**Crystals of space group P-6: elastic constant C13 and shear modulus**

None of the numbers in this table were measured. They are the elastic constant C13 and shear modulus of 11 crystals of space group P-6, computed with PET-MAD-S 1.6 in UPET. The mean atomic mass in the table is not a result of the calculations. It follows directly from the chemical formula.

```
crystal	C13 (GPa)	mean atomic mass (u)	shear modulus (GPa)
TaNbVN3	110.46	61.14	158.00
Ge3Sn3P5N3	16.86	55.07	28.84
TaVC2	107.77	63.98	120.95
SrTiZn6Ge3	49.86	67.79	34.04
Ge3Sn3P2N6	41.67	51.43	40.88
ZrWN2	171.14	75.77	151.44
Hf3Ru3As2P	125.51	113.28	85.51
Ge3Sn3P8	17.33	58.70	20.75
La2Br3Cl3	28.61	77.99	17.47
NbVN2	135.78	42.97	183.47
La2I3Br3	26.11	112.28	14.10
```

Crystals with a higher shear modulus tend to have a higher elastic constant C13 as well. One exception is Ge3Sn3P5N3. Its shear modulus of 28.84 GPa is higher than the 17.47 GPa of La2Br3Cl3, but its elastic constant C13, at 16.86 GPa, is lower than that of La2Br3Cl3, at 28.61 GPa. The highest shear modulus belongs to NbVN2 (183.47 GPa), while La2I3Br3 has the lowest (14.10 GPa).